This brief covers 10 crystals that contain tellurium. Their densities of states near the Fermi level were calculated with r2SCAN, run in VASP 6.6.1. Each structure had first been relaxed with PBE+D3(BJ). The mean atomic mass column follows directly from each formula and was not calculated.

```
crystal             mean atomic mass (u)  DOS within 0.2 eV of the Fermi level (states/eV per atom)
HfTeSe (P3m1)                     128.35                                                      0.137
AsTe3H (R-3)                       91.75                                                      0.461
PdPt3Te4 (Cm)                     150.26                                                      0.490
ZrVTe2Se2 (Pm)                     92.55                                                      0.370
ScVTe4 (P-6m2)                    101.05                                                      0.413
ZrHf2Te2Se4 (C2/m)                113.25                                                      0.091
HfSnTe2Se2 (Pm)                   118.39                                                      0.238
LuAsTe2Se2 (P-6m2)                110.51                                                      0.719
ZrHf2Te3Se3 (Cm)                  118.66                                                      0.121
Hf3Te2Se2S2 (C2/m)                112.53                                                      0.090
```

The highest density of states near the Fermi level belongs to LuAsTe2Se2 and the lowest density of states near the Fermi level to Hf3Te2Se2S2. In this table the mean atomic mass and the density of states near the Fermi level show no clear relation. The 5 crystals that contain hafnium have a mean density of states near the Fermi level of 0.135 states/eV per atom, against 0.491 states/eV per atom for the others. A similar mean atomic mass does not mean a similar density of states near the Fermi level. For LuAsTe2Se2 and Hf3Te2Se2S2 the mean atomic mass is 110.51 u and 112.53 u, but the density of states near the Fermi level is 0.719 states/eV per atom and 0.090 states/eV per atom.